Calculations with r2SCAN in the unnamed plane-wave code supply the minimum direct gap, volume per atom and density of 9 crystals that contain tantalum, and these values make up the table below. Unlike the other columns, the mean atomic mass is not calculated but obtained from the formula of each crystal.

```
crystal,structure,mean atomic mass (u),minimum direct gap (eV),volume per atom (Å³),density (g/cm³)
LaYTa2O8,C2,59.8,4.77,13.0,7.62
Ta2O5,Cmmm,63.1,3.32,13.8,7.60
RbLiTaNbO6,R3m,46.2,3.02,12.9,5.94
RbTaO3,cubic perovskite,62.9,2.99,13.1,7.96
K2TaNbO6,Pm,44.8,2.82,12.8,5.79
Mg2TaAlO6,Fm-3m,35.3,2.47,10.8,5.40
Ca2TaBiO6,Pmm2,56.6,2.37,16.4,5.73
KTaBi2O6,P4mm,73.4,2.25,15.6,7.82
TaAgS3,R3c,77.0,1.19,20.4,6.26
```

In most cases, the crystals whose mean atomic mass is higher are also those whose density is higher. One exception is TaAgS3. Its mean atomic mass of 77.0 u exceeds the 62.9 u of RbTaO3, while its density, at 6.26 g/cm³, is lower than that of RbTaO3, at 7.96 g/cm³.

Density is the mean atomic mass divided by the volume per atom. For TaAgS3 the mean atomic mass is larger than for RbTaO3, but the volume per atom is also larger, 20.4 Å³ against 13.1 Å³, and by enough to make TaAgS3 the less dense crystal. Of the crystals in the table, RbTaO3 has the highest density, at 7.96 g/cm³, and Mg2TaAlO6 the lowest, at 5.40 g/cm³.

Calculations such as these cannot tell us whether every crystal listed can actually be made, and some are known only on paper.